# Work function and density of states near the Fermi level of films with (0001) faces

This table covers 14 films with (0001) faces. For each, it gives the work function and density of states near the Fermi level, calculated with LDA in CP2K 2026.2. We used structures relaxed with PBEsol.

<table>
<tr><th>crystal</th><th>crystal structure</th><th>film</th><th>work function (eV)</th><th>DOS within 0.2 eV of the Fermi level (states/eV per atom)</th></tr>
<tr><td>InCu3O2(0001)</td><td>R-3m</td><td>9.7 Å</td><td>5.010</td><td>0.056</td></tr>
<tr><td>Ge3Sn2Pb3(0001)</td><td>–</td><td>11 Å, Ge at the surface</td><td>4.522</td><td>0.511</td></tr>
<tr><td>Cu3Sn2Pb3(0001)</td><td>–</td><td>11 Å, Cu at the surface</td><td>4.733</td><td>0.514</td></tr>
<tr><td>SnPb3(0001)</td><td>–</td><td>11 Å, Pb at the surface</td><td>4.281</td><td>0.528</td></tr>
<tr><td>AlMoSi(0001)</td><td>P3_212</td><td>8.8 Å</td><td>4.438</td><td>0.661</td></tr>
<tr><td>MgNi4S6(0001)</td><td>R-3</td><td>16.0 Å</td><td>5.157</td><td>0.678</td></tr>
<tr><td>CrSn2(0001)</td><td>P6_422</td><td>7.4 Å</td><td>4.410</td><td>0.740</td></tr>
<tr><td>V2O3(0001)</td><td>R-3c</td><td>4.7 Å</td><td>3.350</td><td>0.781</td></tr>
<tr><td>VSi2(0001)</td><td>P6_222</td><td>4.2 Å</td><td>4.734</td><td>0.798</td></tr>
<tr><td>Mn3Sn(0001)</td><td>P6_3/mmc</td><td>8.5 Å</td><td>4.432</td><td>1.118</td></tr>
<tr><td>Co3Si(0001)</td><td>P6_3/mmc</td><td>3.9 Å</td><td>4.921</td><td>1.211</td></tr>
<tr><td>La(0001)</td><td>P6_3/mmc</td><td>5.9 Å</td><td>3.565</td><td>1.468</td></tr>
<tr><td>Ti3Sn(0001)</td><td>P6_3/mmc</td><td>9.4 Å</td><td>4.552</td><td>1.470</td></tr>
<tr><td>Zr(0001)</td><td>hcp</td><td>10.2 Å</td><td>4.601</td><td>1.551</td></tr>
</table>

The density of states near the Fermi level is highest for Zr(0001), at 1.551 states/eV per atom, and lowest for InCu3O2(0001), at 0.056 states/eV per atom. In this table, work function and density of states near the Fermi level show no clear relation. The work function of Ge3Sn2Pb3(0001) (4.522 eV) is close to that of Ti3Sn(0001) (4.552 eV). The density of states near the Fermi level, however, is 0.511 states/eV per atom for Ge3Sn2Pb3(0001) and 1.470 states/eV per atom for Ti3Sn(0001).